The band gap on the k-point mesh and maximum atomic spin moment in the following table were computed in VASP with r2SCAN, for 6 crystals of four elements. These values were computed on structures that had already been relaxed with PBE+U. Zero stands for any gap under 0.1 eV. The mean atomic mass in the table is not a result of the calculations. It follows directly from the formula.

```
crystal     structure  gap on the k-point mesh (eV)  max. spin moment of an atom (μB)  mean atomic mass (u)
NaCrNiF6       P4_2nm                           3.1                               2.9                 27.52
GaFeAg2F7        Imma                           0.0                               3.8                 43.12
K2MnCoF6       P2_1/m                           1.4                               4.6                 30.61
BaCrSi3O9       P-6c2                           0.4                               2.0                 29.83
V2In2Sb2O9       Pbam                           0.8                               1.8                 47.94
LaMnW2O8          P-1                           0.8                               4.4                 57.46
```

Knowing the maximum atomic spin moment of one of these crystals doesn't tell you much about its band gap on the k-point mesh. Of all the crystals here, K2MnCoF6 has the largest maximum atomic spin moment (4.6 μB), while V2In2Sb2O9 has the smallest (1.8 μB). Taking the 3 crystals that contain oxygen on their own, their maximum atomic spin moment averages 2.7 μB, against 3.8 μB for the rest.